Band gaps in crystals of space group P2_1/m

Calculations with LDA in VASP 6.6.1 gave the band gaps of 6 crystals of space group P2_1/m. The table shows the results. The crystal structures had been relaxed with r2SCAN+D3(BJ) before these calculations. The formula alone gives the mean atomic mass. No calculation is needed for it.

```
crystal,mean atomic mass (u),band gap (eV)
MoTe2,117.05,0.00
SnSeS,76.58,0.64
Sn2SeS3,68.76,0.82
ZrS3,46.85,0.96
AgCNO,37.47,3.02
SbPO4,36.12,4.00
```

The order by band gap is the exact reverse of the order by mean atomic mass. Of all crystals here, SbPO4 has the largest band gap, with 4.00 eV. At the other end is MoTe2, with 0.00 eV.